Computed values of the mean nearest-neighbour distance and density are given for 11 crystals of space group P4/mmm. We used MACE-MPA-0 within MACE. Unlike the other columns, the mean atomic mass comes from the formula.

| crystal | mean atomic mass (u) | mean nearest-neighbour distance (Å) | density (g/cm³) |
|---|---|---|---|
| YAl7N8 | 24.4 | 1.99 | 4.2 |
| Na2TiMoO6 | 28.6 | 2.06 | 4.0 |
| ZrAlC2 | 35.6 | 2.28 | 4.9 |
| LaScN2 | 53.0 | 2.49 | 5.7 |
| GaInN2 | 53.1 | 2.24 | 7.7 |
| AlFeBi2O6 | 59.7 | 2.07 | 8.6 |
| NbCo2Cu | 68.6 | 2.56 | 8.8 |
| BaSnSeO2 | 73.4 | 2.47 | 5.9 |
| K2HgSnBr6 | 87.7 | 3.06 | 3.9 |
| TeSe3 | 91.1 | 2.92 | 5.9 |
| InCuSn2 | 103.9 | 3.19 | 7.3 |

A larger mean nearest-neighbour distance usually goes with a higher mean atomic mass in this set. ZrAlC2 and AlFeBi2O6 form an exception. ZrAlC2 leads in mean nearest-neighbour distance, with 2.28 Å against 2.07 Å. Its mean atomic mass is lower nonetheless, with 35.6 u against 59.7 u.